The table below lists the electron affinity, minimum direct gap and ionisation energy of 9 sheets that contain arsenic, all calculated with HSE06@PBE in GPAW. All geometries had first been relaxed with r2SCAN+D3(BJ), a different method from the one used here.

| crystal | form | electron affinity (eV) | minimum direct gap (eV) | ionisation energy (eV) |
|---|---|---|---|---|
| GeAs | 2 layers | 3.6 | 1.61 | 5.101 |
| As2Se3 | 2 layers | 4.2 | 1.26 | 5.385 |
| As2O3 | 2 layers | 1.7 | 5.06 | 6.718 |
| AsPTe3 | 3 layers | 4.0 | 0.85 | 4.668 |
| As2Te3 | single layer | 4.0 | 1.19 | 4.913 |
| B2AsN | 2 layers | 3.4 | 2.45 | 5.816 |
| AsPO4 | 2 layers | 4.0 | 6.13 | 10.084 |
| As2S3 | 2 layers | 3.5 | 3.11 | 6.445 |
| GeAsSe | 3 layers | 3.6 | 2.59 | 6.109 |

At the top stands AsPO4, whose minimum direct gap of 6.13 eV is the largest in the table. At the other end lies AsPTe3, at 0.85 eV. Where the minimum direct gap is larger, the ionisation energy is usually higher too. The rule does not hold for every pair. GeAs has a larger minimum direct gap than As2Se3 (1.61 eV against 1.26 eV), yet a lower ionisation energy (5.101 eV against 5.385 eV).